The table below lists the Young's modulus, maximum zone-centre phonon frequency without LO shift, mean nearest-neighbour distance and minimum optical phonon frequency of 18 crystals that contain arsenic. All values were calculated with PBEsol in VASP 6.6.1.

| crystal | structure | Young's modulus (GPa) | max. phonon at Γ, no LO shift (cm⁻¹) | mean nearest-neighbour distance (Å) | min. optical phonon at Γ (cm⁻¹) |
|---|---|---|---|---|---|
| TiRhAs | half-Heusler | 161.36 | 258.26 | 2.5221 | 220.8 |
| YAsO4 | I4_1/a | 189.78 | 800.62 | 1.8198 | 148.9 |
| TiWAs2 | Imm2 | 234.14 | 341.26 | 2.5366 | 139.7 |
| B3SbAs2 | I-4m2 | 253.62 | 687.08 | 2.1147 | 132.2 |
| Nb6As5P | C2 | 254.76 | 365.30 | 2.5701 | 117.9 |
| RuSbAs | Pmn2_1 | 236.42 | 287.90 | 2.5025 | 96.0 |
| BaBiAsO6 | P312 | 100.76 | 637.34 | 1.9871 | 89.3 |
| SrAs | P-62m | 64.01 | 228.72 | 2.8502 | 87.5 |
| Ga2BAsP2 | I-4m2 | 151.25 | 634.53 | 2.2191 | 78.5 |
| SrZnAsF | P4/nmm | 84.11 | 293.33 | 2.5119 | 74.6 |
| Al3SbAs2 | Imm2 | 89.58 | 350.45 | 2.4919 | 70.9 |
| Al2SbAs | C222 | 84.79 | 360.00 | 2.5202 | 66.9 |
| Al3CuAs2Se2 | P-4m2 | 86.63 | 393.31 | 2.4245 | 58.6 |
| InBAs2 | R3m | 86.69 | 621.49 | 2.2244 | 54.6 |
| Ga2In3As2P3 | Imm2 | 89.67 | 338.18 | 2.4752 | 41.8 |
| Y4As2S3 | P-6m2 | 82.78 | 368.19 | 2.7168 | 35.3 |
| In6SbAs2P3 | P-4m2 | 70.03 | 305.64 | 2.5988 | 34.8 |
| In7Sb2As4P | R3m | 60.86 | 295.13 | 2.6434 | 19.4 |

The maximum zone-centre phonon frequency without LO shift and the mean nearest-neighbour distance tended to move in opposite directions: where the maximum zone-centre phonon frequency without LO shift was higher, the mean nearest-neighbour distance was usually smaller. This did not hold for Y4As2S3 and RuSbAs. The maximum zone-centre phonon frequency without LO shift of Y4As2S3, 368.19 cm⁻¹, exceeded that of RuSbAs, 287.90 cm⁻¹, but the mean nearest-neighbour distance of Y4As2S3 was larger, at 2.7168 Å against 2.5025 Å. A further exception was Nb6As5P, which had a higher maximum zone-centre phonon frequency without LO shift than SrZnAsF (365.30 cm⁻¹ against 293.33 cm⁻¹), yet its mean nearest-neighbour distance of 2.5701 Å was larger than that of SrZnAsF, at 2.5119 Å. For the rest of the table the mean maximum zone-centre phonon frequency without LO shift was 374.91 cm⁻¹, whereas for the 3 crystals that contain boron it was 647.70 cm⁻¹.